# Mean nearest-neighbour distance and maximum atomic spin moment of crystals that contain vanadium

For 7 crystals that contain vanadium, mean nearest-neighbour distance and maximum atomic spin moment as calculated with PBEsol using Quantum ESPRESSO.

| crystal | structure | mean nearest-neighbour distance (Å) | max. spin moment of an atom (μB) |
|---|---|---|---|
| Ta2VMoO6 | R3 | 2.0234 | 1.380 |
| Hf2VMn4W | R-3m | 2.5841 | 0.188 |
| V2O3 | Ia-3 | 1.9500 | 1.533 |
| VInO3 | R3c | 2.0037 | 1.452 |
| V4Mn4N | Imm2 | 2.0262 | 0.817 |
| ZrVN2Cl | I-4m2 | 2.0423 | 1.222 |
| VTlAgF6 | F-43m | 2.0367 | 0.783 |

Of all entries, V2O3 has the largest maximum atomic spin moment and Hf2VMn4W the smallest maximum atomic spin moment, with 1.533 μB and 0.188 μB. Maximum atomic spin moment tends to fall as mean nearest-neighbour distance rises in this table. Against the trend, ZrVN2Cl has a larger mean nearest-neighbour distance than V4Mn4N, 2.0423 Å against 2.0262 Å, while its maximum atomic spin moment of 1.222 μB is larger than the 0.817 μB of V4Mn4N. For the 3 crystals that contain oxygen, the mean maximum atomic spin moment is 1.455 μB, compared with 0.752 μB for the rest. Mean nearest-neighbour distance hardly separates VInO3 and V4Mn4N (2.0037 Å, 2.0262 Å), but maximum atomic spin moment does (1.452 μB, 0.817 μB).

Not all crystals listed here are necessarily possible to make. Some exist only on paper, and calculations like these do not settle the question.